Calculated volume per atom, density of states near the Fermi level and Fermi velocity of crystals of two elements

The table lists the volume per atom, density of states near the Fermi level and Fermi velocity of 6 crystals of two elements, as calculated at the revPBE level with GPAW.

```
crystal,structure,volume per atom (Å³),DOS within 0.2 eV of the Fermi level (states/eV per atom),mean Fermi velocity (×10⁵ m/s)
CoSi,rock salt,12.951,0.79,4.2
NbSi,Cmmm,16.036,0.53,7.0
BaSi2,CdI2 type,26.315,0.32,5.4
Fe3Pt,Cu3Au type,13.411,1.12,3.0
Ga2Pt,antifluorite,18.396,0.42,9.7
VIr3,Cu3Au type,14.202,0.58,4.5
```

Crystals with a higher density of states near the Fermi level tend to have a smaller volume per atom. Fe3Pt goes against this: its density of states near the Fermi level is higher than that of CoSi (1.12 states/eV per atom against 0.79 states/eV per atom), yet its volume per atom is larger (13.411 Å³ against 12.951 Å³). Of all entries, BaSi2 has the largest volume per atom and CoSi the smallest, with 26.315 Å³ and 12.951 Å³ respectively.